# Values of effective electron mass and band gap for crystals of space group R3c

This table gives calculated effective electron mass and band gap for 7 crystals of space group R3c. The calculations used PBEsol and were run in FLEUR. As a quantity determined by the formula, the mean atomic mass is not among the calculated results.

| crystal | electron mass (mₑ) | band gap (eV) | mean atomic mass (u) |
|---|---|---|---|
| LuYO3 | 0.437 | 4.2 | 62 |
| ScBiO3 | 0.722 | 3.1 | 60 |
| LuGaO3 | 0.368 | 3.4 | 59 |
| LiBiO3 | 0.510 | 0.8 | 53 |
| AlInS3 | 0.141 | 1.6 | 48 |
| AlInO3 | 0.285 | 2.4 | 38 |
| AlGaO3 | 0.328 | 3.9 | 29 |

As a rule, though with some exceptions, the effective electron mass is larger for crystals whose mean atomic mass is higher. Compared with AlGaO3, AlInS3 has a higher mean atomic mass (48 u versus 29 u) but a smaller effective electron mass (0.141 mₑ versus 0.328 mₑ), contrary to the general pattern.